Table of mean nearest-neighbour distance and density, crystals that contain boron

This table holds calculated mean nearest-neighbour distance and density for 11 crystals that contain boron. The method was PBEsol, and the program was VASP. The column of mean atomic mass needs no calculation. The formula fixes it.

```
crystal	mean nearest-neighbour distance (Å)	mean atomic mass (u)	density (g/cm³)
Li2BC2 (I4/mmm)	1.7243	10	1.7
ScB12 (Fm-3m)	1.7667	13	2.9
Ga5BP6 (P3m1)	2.2505	45	4.0
Ga3InB2P6 (C2)	2.1210	44	4.2
Ga2B2PN3 (Amm2)	1.7578	29	4.8
Y3FeB7 (Cmcm)	2.0371	36	5.4
GaInB2N4 (Cm)	1.7008	33	5.9
Zr4BS2N (P-3m1)	2.4076	57	6.2
HfCdB2O6 (R-3)	1.5456	41	6.3
MnFeB (P4/mbm)	2.0951	41	7.9
FeWMoB2 (Cmmm)	2.1170	71	11.6
```

Of all entries, Zr4BS2N shows the largest mean nearest-neighbour distance, 2.4076 Å. At the other end is HfCdB2O6, with 1.5456 Å. In most cases, where the mean nearest-neighbour distance is larger, the mean atomic mass is higher. Not all pairs follow the trend. ScB12 has a larger mean nearest-neighbour distance than HfCdB2O6 (1.7667 Å vs. 1.5456 Å). Its mean atomic mass is lower, though: 13 u vs. 41 u. One more exception concerns Ga5BP6 and FeWMoB2. The mean nearest-neighbour distance is 2.2505 Å for Ga5BP6 and 2.1170 Å for FeWMoB2, so it is larger for Ga5BP6. The mean atomic mass is 45 u for Ga5BP6 and 71 u for FeWMoB2. So Ga5BP6 has the lower mean atomic mass here as well. Ga3InB2P6 and FeWMoB2 nearly match in mean nearest-neighbour distance (2.1210 Å, 2.1170 Å). In mean atomic mass they are well apart (44 u, 71 u).